### Crystals that contain copper: calculated density, Poisson's ratio and elastic constant C44

For 15 crystals that contain copper, the density, Poisson's ratio and elastic constant C44 were calculated with MACE-MPA-0+D3(BJ) using MACE 0.3.16 and are given below.

```
crystal             density (g/cm³)  Poisson's ratio  C44 (GPa)
GaCuS2 (R-3m)                  4.35            0.381       6.53
GaCu2BS4 (I-4)                 4.36            0.322      52.60
CuSiAsS (R3m)                  4.43            0.335      27.63
CuInS2 (R-3m)                  4.49            0.411       2.87
ScGaCu2O4 (P-3m1)              5.25            0.355      19.93
CuAgCl2 (P4/mmm)               5.33            0.433       9.19
MgCu2GeTe4 (I-4)               5.43            0.378      18.31
GaTlCu2S4 (I-4)                5.47            0.356      33.29
AlCd2CuTe4 (I-42m)             5.54            0.359      21.06
AlGaCu2O4 (R-3m)               5.64            0.322      33.29
AlGaCu2O4 (P-3m1)              5.64            0.324      33.06
AlInCu2O4 (P-3m1)              5.78            0.360      20.01
CdCu2GeTe4 (I-4)               6.00            0.369      20.12
GaInCu2O4 (P-3m1)              6.17            0.355      24.28
Cu2HgSiSe4 (I-4)               6.20            0.371      24.77
```

The 7 crystals that contain gallium have a mean Poisson's ratio of 0.345. For the others, the mean is 0.377. As a tendency, the Poisson's ratio is lower for the crystals with a higher elastic constant C44. The tendency fails for Cu2HgSiSe4 and ScGaCu2O4. Although Cu2HgSiSe4 has the higher elastic constant C44, 24.77 GPa against 19.93 GPa, its Poisson's ratio of 0.371 is higher than the 0.355 of ScGaCu2O4. GaTlCu2S4 is also an exception: its elastic constant C44 is higher than that of CuSiAsS (33.29 GPa against 27.63 GPa), yet its Poisson's ratio is higher (0.356 against 0.335).